Volume per atom and maximum atomic spin moment of crystals that contain phosphorus

Here we look at 14 crystals that contain phosphorus. Their volume per atom and maximum atomic spin moment were calculated with PBE+U, using VASP, and are given in the table. The mean atomic mass column is simply worked out from each formula.

```json
[
  {"crystal": "GdNiP (P6_3/mmc)", "volume per atom (Å³)": 17.43, "max. spin moment of an atom (μB)": 6.95, "mean atomic mass (u)": 82},
  {"crystal": "GdCo5As2P (Cmcm)", "volume per atom (Å³)": 13.87, "max. spin moment of an atom (μB)": 6.92, "mean atomic mass (u)": 70},
  {"crystal": "GdCo8P5 (Pmmn)", "volume per atom (Å³)": 12.08, "max. spin moment of an atom (μB)": 6.91, "mean atomic mass (u)": 56},
  {"crystal": "EuAg8P4 (I4/m)", "volume per atom (Å³)": 19.74, "max. spin moment of an atom (μB)": 6.73, "mean atomic mass (u)": 88},
  {"crystal": "Eu2SnP2 (Ibam)", "volume per atom (Å³)": 28.75, "max. spin moment of an atom (μB)": 6.72, "mean atomic mass (u)": 97},
  {"crystal": "Eu2Cu3As2P2 (Ibam)", "volume per atom (Å³)": 19.50, "max. spin moment of an atom (μB)": 6.71, "mean atomic mass (u)": 78},
  {"crystal": "Rb2Fe2P2O9 (P-1)", "volume per atom (Å³)": 18.45, "max. spin moment of an atom (μB)": 4.21, "mean atomic mass (u)": 33},
  {"crystal": "MnZnPO5 (C2/c)", "volume per atom (Å³)": 11.81, "max. spin moment of an atom (μB)": 3.89, "mean atomic mass (u)": 29},
  {"crystal": "Fe2NiP2O8 (P2_1/c)", "volume per atom (Å³)": 11.78, "max. spin moment of an atom (μB)": 3.76, "mean atomic mass (u)": 28},
  {"crystal": "K2FeP2O7 (P-42_1m)", "volume per atom (Å³)": 15.80, "max. spin moment of an atom (μB)": 3.74, "mean atomic mass (u)": 26},
  {"crystal": "Ca2MnP2O9 (C2/c)", "volume per atom (Å³)": 11.38, "max. spin moment of an atom (μB)": 3.11, "mean atomic mass (u)": 24},
  {"crystal": "Na2MnP2O8 (P4bm)", "volume per atom (Å³)": 13.18, "max. spin moment of an atom (μB)": 2.75, "mean atomic mass (u)": 22},
  {"crystal": "Ca2CrP2O9 (P2_1/m)", "volume per atom (Å³)": 12.30, "max. spin moment of an atom (μB)": 2.24, "mean atomic mass (u)": 24},
  {"crystal": "Rb2NiP2O7 (Cm)", "volume per atom (Å³)": 14.67, "max. spin moment of an atom (μB)": 1.84, "mean atomic mass (u)": 34}
]
```

In general, the mean atomic mass and the maximum atomic spin moment go up together, although not in every case. Rb2NiP2O7 and K2FeP2O7 depart from this pattern. The mean atomic mass is higher for Rb2NiP2O7 (34 u) than for K2FeP2O7 (26 u), yet the maximum atomic spin moment of Rb2NiP2O7, at 1.84 μB, is smaller than the 3.74 μB found for K2FeP2O7. Likewise, for Eu2SnP2 and GdCo5As2P the mean atomic mass is higher for Eu2SnP2 (97 u against 70 u), but the maximum atomic spin moment does not go along with it: 6.72 μB for Eu2SnP2 is smaller than 6.92 μB for GdCo5As2P.